Work function and density of states near the Fermi level in a set of films with (001) faces

This table gives calculated values of the work function and density of states near the Fermi level for 8 films with (001) faces, with every calculation done in CP2K at the optB88-vdW level. The geometries were not relaxed as part of these calculations, but had been relaxed beforehand with r2SCAN.

| crystal | crystal structure | film | work function (eV) | DOS within 0.2 eV of the Fermi level (states/eV per atom) |
|---|---|---|---|---|
| TiNbN2(001) | I4_1/amd | 4.3 Å | 3.3 | 0.705 |
| Nb2Mo3(001) | C2/m | 13.7 Å | 4.0 | 0.815 |
| NbC(001) | rock salt | 8.9 Å | 4.1 | 0.385 |
| BaPt4Si4(001) | I4/m | 6.9 Å | 4.3 | 0.431 |
| RhSn(001) | P2_13 | 7.7 Å | 4.7 | 0.617 |
| PtGe(001) | Pnma | 9.1 Å | 4.8 | 0.441 |
| PdAs2(001) | Pa-3 | 9.0 Å | 5.1 | 0.507 |
| Rh(001) | fcc | 5.7 Å | 5.3 | 1.534 |

The two ends of the range of density of states near the Fermi level are Rh(001), with the highest density of states near the Fermi level of 1.534 states/eV per atom, and NbC(001), with the lowest density of states near the Fermi level of 0.385 states/eV per atom. For these crystals, the work function and the density of states near the Fermi level vary without any clear connection to each other.